The table below lists 8 ruthenium vacancies with their defect formation energy and outward shift of the neighbours, all calculated with PBE in GPAW.

```
crystal   crystal structure                                                                  defect  defect formation energy (eV)  mean outward shift of neighbours (Å)
AlCuRu         half-Heusler                                            Ru vacancy, cell of 23 atoms                          -0.8                                  -0.8
GaRu              CsCl type                                            Ru vacancy, cell of 31 atoms                           0.6                                   0.0
PtRuSiGe               P2_1                                            Ru vacancy, cell of 31 atoms                           1.0                                  -0.1
LaAlRu                 Imma  Ru vacancy, +2.25% biaxial strain in the (001) plane, cell of 23 atoms                           1.0                                   0.1
Ru4Si3Ge                 R3              Ru vacancy (next to 1 Ge, 6 Ru and 6 Si), cell of 31 atoms                           1.4                                  -0.1
Al2CoRu             Heusler                                            Ru vacancy, cell of 31 atoms                           1.6                                   0.0
LaRu2Si2             I4/mmm                                            Ru vacancy, cell of 24 atoms                           2.5                                  -0.1
Al2Ru                I4/mmm                                            Ru vacancy, cell of 26 atoms                           2.8                                   0.0
```

Sorting by outward shift of the neighbours does not put the defect formation energy in any recognizable order. The Ru vacancy in Al2Ru has the highest defect formation energy in the table at 2.8 eV, and the Ru vacancy in AlCuRu the lowest defect formation energy at -0.8 eV. These are neutral defects, and the energies assume exchange of atoms with the pure elements.